In this table, 6 crystals that contain caesium appear with their density and band gap. None of the numbers were measured. All were calculated with OFR2 in VASP.

```
crystal             density (g/cm³)  band gap (eV)
CsNa2Bi (Heusler)             4.822          0.444
CsNa2Sb (Heusler)             3.970          0.940
CsMg4As2P (P4/mmm)            3.349          1.419
CsNa2P (Heusler)              3.310          1.120
CsNbO3 (P4mm)                 5.157          1.687
CsNa2As (Heusler)             3.813          1.027
```

Of all entries, CsNbO3 has the highest density (5.157 g/cm³) and CsNa2P the lowest (3.310 g/cm³). Knowing the density of a crystal here says little about its band gap. In the series CsNa2P 3.310 g/cm³, CsNa2As 3.813 g/cm³, CsNa2Sb 3.970 g/cm³, CsNa2Bi 4.822 g/cm³, only one element changes, moving down its group, and the density rises step by step.